Calculated density and volume per atom of crystals of space group P4/nmm

Calculated values of the density and volume per atom are given below for 6 crystals of space group P4/nmm. They were obtained with r2SCAN+rVV10, using the unnamed plane-wave code. Unlike the other quantities, the mean atomic mass follows from the formula and is not a calculated result.

| crystal | density (g/cm³) | mean atomic mass (u) | volume per atom (Å³) |
|---|---|---|---|
| LaPbO | 8.40 | 121 | 23.85 |
| PbSO | 8.19 | 85 | 17.25 |
| LaIO | 5.94 | 94 | 26.25 |
| SnSO | 5.86 | 56 | 15.75 |
| MoSO | 5.75 | 48 | 13.87 |
| GeSO | 4.83 | 40 | 13.83 |

As a rule, though not without exceptions, the crystals with the higher mean atomic masses are also those with the larger volumes per atom. Comparison of LaPbO with LaIO shows a departure from this pattern. The mean atomic mass of LaPbO is higher (121 u compared with 94 u), whereas its volume per atom is smaller (23.85 Å³ compared with 26.25 Å³).